For 9 point defects in crystals that contain hafnium, the outward shift of the neighbours and density of states near the Fermi level were calculated with PBEsol using the unnamed plane-wave code, and the results are collected in the table below.

```
crystal,crystal structure,defect,mean outward shift of neighbours (Å),DOS within 0.4 eV of the Fermi level (states/eV per atom)
Hf3Ti3C2N4,Cm,"Ti vacancy (next to 3 C and 3 N), cell of 35 atoms",0.103,0.25
HfB2,P6/mmm,"B vacancy, cell of 53 atoms",0.071,0.13
HfTiSi4,P2_1/m,"Hf-on-Ti antisite, cell of 24 atoms",0.042,0.26
HfTi3N4,C2/m,"Hf-on-Ti antisite (site 1 of 2), cell of 32 atoms",0.038,0.39
Zr2Hf2TiN5,R3m,"Hf-on-Ti antisite, cell of 40 atoms",0.035,0.32
ZrHfCO,R3m,"Zr-on-Hf antisite, cell of 28 atoms",0.033,0.29
ZrHfTi2Si8,Amm2,"Si vacancy (site 4 of 6), cell of 35 atoms",-0.013,0.29
HfRu,Cmmm,"Ru vacancy, −2% biaxial strain in the (110) plane, cell of 31 atoms",-0.027,0.31
HfTi2NbN4,C2/m,"Ti-on-Nb antisite, cell of 32 atoms",-0.054,0.40
```

As a rule, though not without exceptions, the crystals with a larger outward shift of the neighbours are those with a lower density of states near the Fermi level. An exception is the Hf-on-Ti antisite in HfTi3N4 compared with the Si vacancy in ZrHfTi2Si8: although the outward shift of the neighbours of the Hf-on-Ti antisite in HfTi3N4 is larger (0.038 Å against −0.013 Å), its density of states near the Fermi level is higher (0.39 states/eV per atom against 0.29 states/eV per atom).